## Computed distance to the site's neighbours and change in volume per atom of selected point defects in crystals that contain sulfur

We computed the distance to the site's neighbours and change in volume per atom of 10 point defects in crystals that contain sulfur with SevenNet-l3i5+D3(BJ) in SevenNet. The values are listed below.

```
crystal    crystal structure                                                             defect  mean distance to neighbours (Å)  change in volume (%)
ZrHfSeS3                P3m1                                         Bi-doped, cell of 24 atoms                           3.0215                  0.32
Sn4Se5S3                  Pm                                         Bi-doped, cell of 24 atoms                           2.8608                  1.85
ZrSn3S8                 C2/m                                                           6.25% Sb                           2.7550                  5.76
WS2                 P6_3/mmc                                         Gd-doped, cell of 24 atoms                           2.5773                  3.61
Zn2SeS                 P-4m2  Sb-doped, +3% biaxial strain in the (001) plane, cell of 32 atoms                           2.5412                  1.34
In4TeSe2S               P3m1                                                              25% P                           2.5369                 -0.77
Ga4Te2SeS               P3m1                                         Si-doped, cell of 32 atoms                           2.5180                 -1.04
PtSnS4                  P2/m                                         Al-doped, cell of 24 atoms                           2.4093                 -2.85
WMo3Se4S4                R3m                                          P-doped, cell of 24 atoms                           2.4053                 -0.49
PtS2               CdI2 type                                                              25% V                           2.3622                 -0.68
```

Looking down the table, one sees that the distance to the site's neighbours mostly follows the change in volume per atom: crystals with a larger change in volume per atom usually have a larger distance to the site's neighbours. A comparison of Gd-doped WS2 with Bi-doped ZrHfSeS3 runs against this tendency: Gd-doped WS2 has a larger change in volume per atom (3.61 % against 0.32 %), and yet its distance to the site's neighbours, 2.5773 Å, is smaller than the 3.0215 Å of Bi-doped ZrHfSeS3. The distance to the site's neighbours is largest for Bi-doped ZrHfSeS3 (3.0215 Å) and smallest for PtS2 with 25% V (2.3622 Å).